Each row of the table is one of 9 crystals of space group P4/mmm. The columns give the formation energy, volume per atom and maximum atomic spin moment. These are results of AM05 calculations in VASP.

| crystal | formation energy (eV/atom) | volume per atom (Å³) | max. spin moment of an atom (μB) |
|---|---|---|---|
| MnFe2CoPt2 | -0.128 | 12.84 | 3.59 |
| Mn2ZnNi | 0.090 | 12.27 | 3.13 |
| K2FeCuH6 | 0.070 | 10.88 | 1.79 |
| K2FeAuH6 | 0.011 | 11.97 | 1.92 |
| MnFe2NiPt2 | -0.114 | 12.82 | 3.48 |
| Mn2Pd5Pt | -0.204 | 14.24 | 3.77 |
| CoNiC2 | 1.215 | 7.57 | 0.73 |
| Co2SiGe | -0.380 | 11.18 | 0.42 |
| K2FeAgH6 | 0.058 | 11.80 | 1.89 |

The maximum atomic spin moment and the volume per atom tend to rise together. There may be exceptions. An exception is K2FeCuH6. Its maximum atomic spin moment of 1.79 μB is larger than the 0.42 μB of Co2SiGe. Its volume per atom of 10.88 Å³ is smaller than the 11.18 Å³ of Co2SiGe. Take the 4 crystals that contain manganese. Their maximum atomic spin moments average 3.49 μB. The remaining crystals average 1.35 μB.